# Calculated distance to the site's neighbours, maximum gap near the Fermi level and change in volume per atom of aluminium-doped crystals that contain tellurium

For 9 aluminium-doped crystals that contain tellurium, the distance to the site's neighbours, maximum gap near the Fermi level and change in volume per atom were calculated with r2SCAN using the unnamed code, and the results are collected in the following table.

\begin{tabular}{lrrrrr}
\hline
crystal & crystal structure & defect & mean distance to neighbours (Å) & max. gap near the Fermi level (eV) & change in volume (\%) \\
\hline
MgZnTe2 & R3m & Al-doped, cell of 32 atoms & 2.72 & 1.77 & 1.281 \\
HgZnTe2 & R3m & Al-doped, cell of 28 atoms & 2.69 & 0.28 & 1.636 \\
MgZn2Te3 & Imm2 & Al-doped, cell of 30 atoms & 2.69 & 2.01 & 1.397 \\
InCuTe2 & I-42d & Al-doped, cell of 32 atoms & 2.67 & 0.55 & -1.227 \\
Cd4Te3S & Pmm2 & Al-doped, cell of 32 atoms & 2.65 & 1.04 & -0.172 \\
GaCuTe2 & I-42d & Al-doped, cell of 40 atoms & 2.64 & 0.79 & 0.051 \\
Cd4Te3Se & Pm & Al-doped, cell of 32 atoms & 2.58 & 0.84 & -0.142 \\
Mg3TeS2 & P3m1 & Al-doped, cell of 24 atoms & 2.56 & 2.06 & -0.655 \\
SnPbTeS & R3m & Al-doped, cell of 28 atoms & 2.39 & 0.83 & -2.889 \\
\hline
\end{tabular}

- In this set, Al-doped HgZnTe2 stands at the top in change in volume per atom, with 1.636 %, and Al-doped SnPbTeS at the bottom, with −2.889 %.
- As a rule, though not without exceptions, the crystals whose distance to the site's neighbours is larger are also those whose change in volume per atom is larger.
- The comparison of Al-doped InCuTe2 with Al-doped Cd4Te3Se runs against this pattern. Although Al-doped InCuTe2 has a larger distance to the site's neighbours (2.67 Å versus 2.58 Å), its change in volume per atom of −1.227 % is smaller than that of Al-doped Cd4Te3Se (−0.142 %).
- The mean change in volume per atom is 1.438 % among the 3 crystals that contain zinc and −0.839 % among those that do not.